### Computed lattice parameter a and band gap for a set of crystals with the fluorite structure

Each row gives the lattice parameter a and band gap of one of 11 crystals with the fluorite structure, as calculated with revTPSS in VASP.

<table>
<tr><th>crystal</th><th>a (Å)</th><th>band gap (eV)</th></tr>
<tr><td>CaBr2</td><td>7.15</td><td>4.135</td></tr>
<tr><td>CaCl2</td><td>6.73</td><td>5.152</td></tr>
<tr><td>BaF2</td><td>6.23</td><td>7.083</td></tr>
<tr><td>TaAl2</td><td>6.20</td><td>0.000</td></tr>
<tr><td>NbAl2</td><td>6.20</td><td>0.000</td></tr>
<tr><td>RuSi2</td><td>5.63</td><td>0.000</td></tr>
<tr><td>CaF2</td><td>5.47</td><td>7.528</td></tr>
<tr><td>CdF2</td><td>5.42</td><td>3.158</td></tr>
<tr><td>CaH2</td><td>5.42</td><td>0.636</td></tr>
<tr><td>NiSi2</td><td>5.37</td><td>0.000</td></tr>
<tr><td>MgF2</td><td>4.94</td><td>6.493</td></tr>
</table>

No clear link between band gap and lattice parameter a appears here. The 4 crystals that contain fluorine have a mean band gap of 6.066 eV, the others one of 1.418 eV. Down the group, band gap falls at each step: CaF2 7.528 eV, CaCl2 5.152 eV, CaBr2 4.135 eV.